**Band gaps of crystals that contain copper**

We calculate the band gaps of 6 crystals that contain copper with MS2 in VASP 6.6.1, and the following table reports the results. Before these calculations, we relax the crystal structures with r2SCAN+D3(BJ). The calculations do not produce the mean atomic mass. We obtain it from the formula.

| crystal | structure | band gap (eV) | mean atomic mass (u) |
|---|---|---|---|
| CuBiTeCl2 | Cmcm | 1.3 | 94.2 |
| ZnCuSn2O4 | P4mm | 0.0 | 53.8 |
| CuSn5O6 | P4mm | 0.0 | 62.8 |
| CuBiSeCl2 | Cmcm | 0.8 | 84.5 |
| CuBiSCl2 | Cmcm | 0.7 | 75.1 |
| CuBiCl2O | Cmcm | 0.2 | 71.9 |

We see a steady rise in the band gap when a single element moves down its group: CuBiSCl2 0.7 eV, CuBiSeCl2 0.8 eV, CuBiTeCl2 1.3 eV. A higher mean atomic mass tends to go with a larger band gap in this table. If we separate the 3 crystals that contain oxygen from the rest, their mean band gap is 0.1 eV, against 0.9 eV for the remainder.